## How crystals of space group R3 compare in band gaps

FLEUR MaX-R8.1 calculations at the WC level supplied the band gaps of the 16 crystals of space group R3 collected here. The structures themselves come from an earlier relaxation with PBEsol. The mean atomic mass is not a calculated result. It follows directly from the chemical formula.

\begin{tabular}{lrr}
\hline
crystal & mean atomic mass (u) & band gap (eV) \\
\hline
Ru4Si3Ge & 70 & 0.186 \\
Mn3MoGe4 & 69 & 0.000 \\
AlFeBi2O6 & 60 & 0.781 \\
LaScIn2O6 & 51 & 2.590 \\
SrCa2Ga3Ge3H3 & 50 & 0.353 \\
Co3RuSi4 & 49 & 0.000 \\
AlGa2InS6 & 47 & 0.877 \\
ScGaIn2O6 & 44 & 2.347 \\
Ga3InO6 & 42 & 2.118 \\
Li2TaNbO6 & 38 & 3.506 \\
AlInO3 & 38 & 2.592 \\
AlGa2InO6 & 38 & 2.619 \\
MgZn5O6 & 37 & 1.109 \\
AlGa3O6 & 33 & 3.285 \\
Sc3GaO6 & 30 & 4.329 \\
Mg2SiSnO6 & 29 & 3.518 \\
\hline
\end{tabular}

A higher mean atomic mass generally goes with a smaller band gap here, although individual crystals may not follow it. The rule does not hold for every pair. AlFeBi2O6 has a higher mean atomic mass than Co3RuSi4 (60 u against 49 u), yet a larger band gap (0.781 eV against 0.000 eV).

LaScIn2O6 and AlGa2InS6 also go against the trend: LaScIn2O6 has the higher mean atomic mass, 51 u against 47 u, yet its band gap is larger than that of AlGa2InS6, 2.590 eV against 0.877 eV. Splitting the table helps: the 11 entries that contain oxygen average 2.618 eV in band gap, the remaining ones 0.283 eV.

Band gaps calculated with WC are usually smaller than measured ones.